**Computed degree of spin polarisation near the Fermi level and maximum atomic spin moment for crystals that contain cobalt**

For 8 crystals that contain cobalt, we calculated the degree of spin polarisation near the Fermi level and maximum atomic spin moment with revPBE, using GPAW 26.7.0, and the results are collected in the table below.

| crystal | structure | degree of spin polarisation (%) | max. spin moment of an atom (μB) |
|---|---|---|---|
| FeCo | CsCl type | 54 | 2.8 |
| CdFeCo2 | Heusler | 62 | 2.8 |
| TiNbCo4 | F-43m | 17 | 0.5 |
| Al2Co | CdI2 type | 13 | 0.7 |
| MgFeCo2 | Heusler | 54 | 2.7 |
| AlCo | WC type | 26 | 0.8 |
| TiCo | CsCl type | 54 | 1.0 |
| CoNi2Sn | F-43m | 62 | 1.2 |

- The mean maximum atomic spin moment is 2.8 μB among the 3 crystals that contain iron and 0.8 μB among the rest.
- There is a broad tendency for the maximum atomic spin moment to be larger in crystals whose degree of spin polarisation near the Fermi level is higher.
- An exception is CoNi2Sn: its degree of spin polarisation near the Fermi level is higher than that of FeCo (62 % against 54 %), yet its maximum atomic spin moment is smaller (1.2 μB against 2.8 μB).